## Values of change in volume per atom and distance to the site's neighbours for point defects in crystals that contain lutetium

Each of the 13 point defects in crystals that contain lutetium below is given with its change in volume per atom and distance to the site's neighbours. These were calculated with r2SCAN in VASP.

```
crystal,crystal structure,defect,change in volume (%),mean distance to neighbours (Å)
LuAl2,cubic Laves,"Ca-doped, cell of 24 atoms",1.115,3.276
Lu3GaO6,R-3,"Pb-doped, cell of 40 atoms",3.817,2.275
LuScTa2O8,P2,"Mo-doped, cell of 24 atoms",-0.538,1.991
LuVO4,I4_1/a,"La-doped, cell of 24 atoms",4.335,2.460
NaLuS2,R-3m,"K-doped, cell of 28 atoms",2.708,2.985
LuAlO3,R3c,12.5% Cd,6.303,2.168
LuYTa2O8,P2,"Ti-doped, cell of 24 atoms",-1.180,2.029
LuOs3B2,P6/mmm,"Al-doped, cell of 36 atoms",2.428,2.443
RbLuO2,R-3m,25% Hf,-2.041,2.145
LuIr,CsCl type,6.25% Sc,-0.575,2.853
Lu4S5O,C2,20% As,2.701,2.866
LuYN2,P-3m1,16.7% S,6.630,2.747
Lu6WO12,R-3,4.17% S,2.921,2.506
```

Ca-doped LuAl2 has the largest distance to the site's neighbours in the table, 3.276 Å. Mo-doped LuScTa2O8 has the smallest distance to the site's neighbours, 1.991 Å. Knowing the change in volume per atom of a crystal here says little about its distance to the site's neighbours. The table can be split by whether the crystals contain oxygen. The 8 that do have a mean distance to the site's neighbours of 2.305 Å. The others have a mean of 2.861 Å.